### Table of Poisson's ratio, Debye temperature and minimum optical phonon frequency for crystals that contain lead

The Poisson's ratio, Debye temperature and minimum optical phonon frequency shown here for 11 crystals that contain lead come from PET-OMat-S calculations run in UPET.

| crystal | Poisson's ratio | elastic Debye temperature (K) | min. optical phonon at Γ (cm⁻¹) |
|---|---|---|---|
| LiPbBO4 (I-4) | 0.2934 | 354.01 | 158.1 |
| Ge9Pb (Imm2) | 0.2270 | 275.27 | 36.3 |
| VSnPbC (P3m1) | 0.3061 | 231.81 | 42.2 |
| GePb3C2 (Imm2) | 0.2693 | 227.05 | 46.7 |
| Pb5SeS4 (Immm) | 0.2823 | 201.07 | 12.2 |
| ThPtPb (P-62m) | 0.3487 | 182.96 | 22.6 |
| K4PbP2 (R-3m) | 0.2510 | 174.14 | -114.8 |
| SnPb4TeSe4 (R3m) | 0.2759 | 174.12 | 20.9 |
| Ge2Sn3Pb (P3m1) | 0.3051 | 172.01 | 22.2 |
| Cs2SnPbCl6 (P4/mmm) | 0.3149 | 160.48 | -70.9 |
| Zn2HgPbTe4 (Cm) | 0.3321 | 120.53 | 17.4 |

Of all entries, LiPbBO4 has the highest minimum optical phonon frequency, at 158.1 cm⁻¹, and K4PbP2 the lowest, at -114.8 cm⁻¹. Where the minimum optical phonon frequency is higher, the Debye temperature tends to be higher too.

Not every pair follows this. For Ge2Sn3Pb, the minimum optical phonon frequency is higher than for Pb5SeS4 (22.2 cm⁻¹ against 12.2 cm⁻¹), but the Debye temperature is lower (172.01 K against 201.07 K). The comparison of Zn2HgPbTe4 with K4PbP2 gives one more exception. Here Zn2HgPbTe4 shows the higher minimum optical phonon frequency, 17.4 cm⁻¹ against -114.8 cm⁻¹, whereas its Debye temperature of 120.53 K is lower than the value of 174.14 K for K4PbP2. Negative entries in the frequency table below should be read as imaginary frequencies. Where they occur, the structure is not stable in this form.